# Summary of mean nearest-neighbour distance and band gap for crystals of space group P2_1 that contain oxygen

We calculated the mean nearest-neighbour distance and band gap of 10 crystals of space group P2_1 that contain oxygen with PBEsol, using VASP, and the results are given below.

```
crystal    mean nearest-neighbour distance (Å)  band gap (eV)
HfVO4                                    1.940            0.0
HfNbO4                                   2.047            0.0
BaSrSn2O4                                2.211            1.6
SnCO4                                    1.587            1.7
TiNbNO3                                  1.957            2.0
ZrNbNO3                                  2.016            2.5
HfNbNO3                                  2.011            2.5
LaNbO4                                   2.000            3.3
ZrHf3O8                                  2.085            3.8
SiO2                                     1.615            5.6
```

We saw no clear link between the mean nearest-neighbour distance and the band gap of these crystals.